We calculated the maximum atomic spin moment, band gap on the k-point mesh and volume per atom of 10 crystals that contain lanthanum with PBE+U as implemented in VASP, and the table that follows reports the values obtained. Gaps under 0.1 eV are given as zero.

```json
[
  {"crystal": "La3Eu3Al22", "structure": "Cm", "max. spin moment of an atom (μB)": 6.70, "gap on the k-point mesh (eV)": 0.0, "volume per atom (Å³)": 21.2},
  {"crystal": "SrLa2NiO5", "structure": "I4/mcm", "max. spin moment of an atom (μB)": 1.71, "gap on the k-point mesh (eV)": 3.1, "volume per atom (Å³)": 15.1},
  {"crystal": "La2V3Tl2O10", "structure": "I4/mmm", "max. spin moment of an atom (μB)": 1.01, "gap on the k-point mesh (eV)": 1.0, "volume per atom (Å³)": 14.2},
  {"crystal": "La2LuCr3O9", "structure": "P6_3cm", "max. spin moment of an atom (μB)": 2.93, "gap on the k-point mesh (eV)": 1.3, "volume per atom (Å³)": 13.7},
  {"crystal": "Ca2LaVO6", "structure": "P2_1/c", "max. spin moment of an atom (μB)": 0.00, "gap on the k-point mesh (eV)": 1.8, "volume per atom (Å³)": 13.5},
  {"crystal": "La2Mn2SnO9", "structure": "C2/m", "max. spin moment of an atom (μB)": 3.23, "gap on the k-point mesh (eV)": 1.0, "volume per atom (Å³)": 13.2},
  {"crystal": "La2Cr2O7", "structure": "Cc", "max. spin moment of an atom (μB)": 2.23, "gap on the k-point mesh (eV)": 0.7, "volume per atom (Å³)": 12.8},
  {"crystal": "La2Ti3CoO10", "structure": "I-4m2", "max. spin moment of an atom (μB)": 2.75, "gap on the k-point mesh (eV)": 1.9, "volume per atom (Å³)": 12.7},
  {"crystal": "LaYFe2O6", "structure": "Pmc2_1", "max. spin moment of an atom (μB)": 4.21, "gap on the k-point mesh (eV)": 2.8, "volume per atom (Å³)": 12.0},
  {"crystal": "CaLaV2O6", "structure": "P2_1", "max. spin moment of an atom (μB)": 1.62, "gap on the k-point mesh (eV)": 0.0, "volume per atom (Å³)": 11.9}
]
```

In the present set, the maximum atomic spin moment varies without any clear dependence on the band gap on the k-point mesh.